Listed below are 17 crystals of space group R-3m together with their longitudinal speed of sound, volume per atom and Debye temperature, as calculated in UPET at the PET-OMat-S level.

| crystal | longitudinal speed of sound (km/s) | volume per atom (Å³) | elastic Debye temperature (K) |
|---|---|---|---|
| Ni3Pb2 | 3.51 | 17.06 | 229.92 |
| Rh4SiAs | 5.44 | 15.23 | 353.50 |
| Zn2Ni3O5 | 6.52 | 9.72 | 527.26 |
| Al4InN5 | 9.01 | 9.30 | 852.68 |
| Zr2FeCu3 | 4.74 | 14.79 | 315.26 |
| Fe2CoPd | 4.91 | 12.63 | 301.19 |
| LiAsSe2 | 4.08 | 20.84 | 286.62 |
| VCr4N5 | 7.96 | 8.79 | 713.85 |
| Co3IrW2 | 5.13 | 12.92 | 391.49 |
| SiGe4 | 5.19 | 23.09 | 367.73 |
| CoNi2Cu2 | 5.49 | 11.15 | 427.31 |
| Li3Fe3PdO8 | 6.05 | 10.22 | 508.59 |
| Zr2V3Zn | 4.82 | 16.66 | 276.54 |
| YHg | 3.14 | 28.10 | 177.89 |
| Mg3Zn2O5 | 7.39 | 9.87 | 637.64 |
| Ti5Co | 6.14 | 16.06 | 433.94 |
| K2Pb3Bi | 2.34 | 36.91 | 111.02 |

The volume per atom ranges from 8.79 Å³ for VCr4N5 up to 36.91 Å³ for K2Pb3Bi. As a general trend, a crystal with a larger volume per atom tends to have a lower Debye temperature. Compare Ti5Co with Fe2CoPd. The volume per atom is 16.06 Å³ for Ti5Co and 12.63 Å³ for Fe2CoPd, so Ti5Co has the larger volume per atom, but its Debye temperature is higher: 433.94 K against 301.19 K. The tendency fails too for SiGe4 relative to Zr2V3Zn. The volume per atom of SiGe4 is larger (23.09 Å³ and 16.66 Å³ respectively), but its Debye temperature is higher (367.73 K and 276.54 K respectively). Of the crystals in the table, 3 contain oxygen. Their volume per atom averages 9.94 Å³, against 17.39 Å³ for the others.